### Oxygen vacancies: maximum shift of a host atom and defect formation energy

For this report I calculated the maximum shift of a host atom and defect formation energy of 9 oxygen vacancies, using MACE-MPA-0 in MACE, and the results are gathered in the table below.

```
crystal     crystal structure                                                     defect  max. shift of a host atom (Å)  defect formation energy (eV)
Ba3Zr2O7               I4/mmm                  O vacancy (site 2 of 3), cell of 23 atoms                          0.061                           6.0
Mg5CdO6                  C2/m                 O vacancy (next to 6 Mg), cell of 35 atoms                          0.075                           7.3
Zr3HfO8                  Pmm2                  O vacancy (site 3 of 6), cell of 23 atoms                          0.097                           5.7
HfTiO4               P2_12_12        O vacancy (next to 1 Hf and 2 Ti), cell of 23 atoms                          0.258                           5.4
Li3Al2GaO6               C2/m                  O vacancy (site 2 of 2), cell of 47 atoms                          0.331                           6.6
SnO                         –                         O vacancy, sheet, cell of 35 atoms                          0.333                           2.9
ZrHf2TiO8                  Pm        O vacancy (next to 2 Hf and 1 Zr), cell of 23 atoms                          0.391                           5.1
KIr4O8                   I4/m                  O vacancy (site 2 of 2), cell of 25 atoms                          0.459                           3.2
SiGe2SnO8                Cmmm  O vacancy (next to 1 Ge, 1 Si and 1 Sn), cell of 23 atoms                          0.476                           4.6
```

The defect formation energy is highest for the O vacancy in Mg5CdO6, at 7.3 eV, and lowest for the O vacancy in SnO, at 2.9 eV. On the whole, crystals with a higher defect formation energy have a smaller maximum shift of a host atom, although the pattern is not perfect.

The O vacancy in Li3Al2GaO6 and the O vacancy in Zr3HfO8 are a case where the tendency fails, since the O vacancy in Li3Al2GaO6 has the higher defect formation energy (6.6 eV compared with 5.7 eV) but a maximum shift of a host atom that is larger (0.331 Å compared with 0.097 Å). Likewise, the O vacancy in SiGe2SnO8 has a higher defect formation energy than the O vacancy in SnO (4.6 eV and 2.9 eV respectively), but the maximum shift of a host atom of the O vacancy in SiGe2SnO8 is larger, with 0.476 Å against 0.333 Å. In these results the defects are neutral, and the energies correspond to atoms being exchanged with the pure elements.